For 11 point defects in crystals that contain niobium, the density of states near the Fermi level and distance to the site's neighbours given below were calculated with LDA, using Quantum ESPRESSO.

| crystal | crystal structure | defect | DOS within 0.4 eV of the Fermi level (states/eV per atom) | mean distance to neighbours (Å) |
|---|---|---|---|---|
| TiNbCN | P3m1 | W-doped, cell of 36 atoms | 0.34 | 2.12 |
| NbSe2 | – | 12.5% As, sheet | 0.79 | 2.53 |
| Nb4O5 | P4_2/nmc | 10% N | 0.35 | 2.09 |
| Nb3MoN4 | P-6m2 | 25% C | 0.32 | 2.16 |
| Ti2Nb3N5 | P-6m2 | 25% Hf | 0.42 | 2.23 |
| Nb5C2N3 | P-6m2 | 20% Ti | 0.48 | 2.17 |
| NbRu3 | Cu3Au type | 25% Zr | 1.09 | 2.77 |
| Nb2Cr2CN | P4mm | Co-doped, cell of 24 atoms | 0.56 | 1.88 |
| TiNbPb2O6 | P4/mmm | Ta-doped, cell of 40 atoms | 0.28 | 1.98 |
| Nb | bcc | 3.12% Mn | 1.21 | 2.71 |
| NbSbI | P-6m2 | 25% Te | 0.60 | 2.73 |

NbRu3 with 25% Zr has the largest distance to the site's neighbours in the table, 2.77 Å. The smallest value, 1.88 Å, belongs to Co-doped Nb2Cr2CN. The density of states near the Fermi level and the distance to the site's neighbours tend to increase together across the table.

Co-doped Nb2Cr2CN and Nb3MoN4 with 25% C are one exception. Co-doped Nb2Cr2CN has the higher density of states near the Fermi level of the two, 0.56 states/eV per atom compared with 0.32 states/eV per atom, while its distance to the site's neighbours, 1.88 Å, is smaller than that of Nb3MoN4 with 25% C, 2.16 Å. The 5 crystals in the table that contain nitrogen differ in mean distance to the site's neighbours from the others: 2.11 Å compared with 2.47 Å.